### Computed values for crystals that contain caesium: band gaps

For 7 crystals that contain caesium, we collect here the band gaps as calculated with AM05 using Quantum ESPRESSO. The crystal structures had been relaxed beforehand with LDA. The mean atomic mass is included for reference. It follows from the formula and is not an outcome of the calculations.

```
crystal,structure,mean atomic mass (u),band gap (eV)
Cs2NaScF6,Fm-3m,44.78,7.15
Cs2NaAlF6,Fm-3m,42.98,7.55
Cs2NaFeF6,Fm-3m,45.86,1.58
Cs2MgAsI,Ima2,98.39,1.30
Cs4Mg2SbAsI2,Cm,103.07,1.30
Cs2NaBiF6,Fm-3m,61.18,4.99
Cs2MgSbI,Cc,107.76,1.31
```

The 4 crystals that contain sodium have a mean band gap of 5.32 eV, compared with 1.30 eV for the rest. Broadly, crystals with a larger band gap tend to have a lower mean atomic mass. Cs2MgSbI does not fit this tendency: its band gap is larger than that of Cs2MgAsI (1.31 eV against 1.30 eV), yet its mean atomic mass is higher (107.76 u against 98.39 u).